VASP calculations with r2SCAN gave the formation energy and mean nearest-neighbour distance of the 18 crystals that contain antimony tabulated below.

| crystal | structure | formation energy (eV/atom) | mean nearest-neighbour distance (Å) |
|---|---|---|---|
| Ta6NbSbN8O8 | P1 | -1.92 | 1.941 |
| Li2BiSbO4 | Pmma | -1.57 | 2.139 |
| HoPtSb | half-Heusler | -1.25 | 2.855 |
| CsMgSb | P4/nmm | -0.74 | 3.243 |
| KCdSb | P4/nmm | -0.52 | 3.180 |
| Al2InSbAs2 | Imm2 | -0.41 | 2.544 |
| Ga6SbAs2P3 | Cm | -0.41 | 2.399 |
| Ga3SbAsP | Cm | -0.37 | 2.429 |
| Pb2SbI | P3m1 | -0.35 | 3.166 |
| Ga3InSb2As2 | Amm2 | -0.28 | 2.557 |
| Al2GaSb3 | Imm2 | -0.24 | 2.666 |
| In2SbP | R3m | -0.24 | 2.632 |
| ZnSnSbAs | P-4 | -0.16 | 2.582 |
| Ge2Sb2Te3Se2 | Cm | -0.08 | 2.721 |
| ZnPbSbAs | I2_12_12_1 | -0.06 | 2.591 |
| Al2SbP | P4/mmm | 0.01 | 2.703 |
| InTlSb4 | P6/mmm | 0.11 | 3.115 |
| GaBSb2 | P-4m2 | 0.20 | 2.420 |

The formation energy ranges from -1.92 eV/atom for Ta6NbSbN8O8 to 0.20 eV/atom for GaBSb2. The mean nearest-neighbour distance shows no clear dependence on the formation energy in these data.